## Calculated density and mean nearest-neighbour distance for crystals of space group P-3m1

Below you will find 11 crystals of space group P-3m1. Their density and mean nearest-neighbour distance were calculated with EAM, and LAMMPS was the program used. The column with the mean atomic mass is worked out from the formula and is not an output of the calculations.

```
crystal	density (g/cm³)	mean nearest-neighbour distance (Å)	mean atomic mass (u)
Al3Ni2	4.90	2.4255	39.7
Fe3Co2Pt	11.59	2.4397	80.1
Fe3Co2Ni	8.34	2.4544	57.3
Fe3Co2Pd	9.08	2.4664	65.3
Co2NiCu3	8.88	2.5076	61.2
FeCo5	8.66	2.5096	58.4
NiPt	16.36	2.5099	126.9
Co2Pd	9.84	2.5397	74.8
TiTa2Co9	10.44	2.5789	78.3
Cu2Pd	9.87	2.5989	77.8
Cu9Au2Pt	12.73	2.6004	96.7
```

Here the order by density and the order by mean atomic mass are identical for every crystal in the table.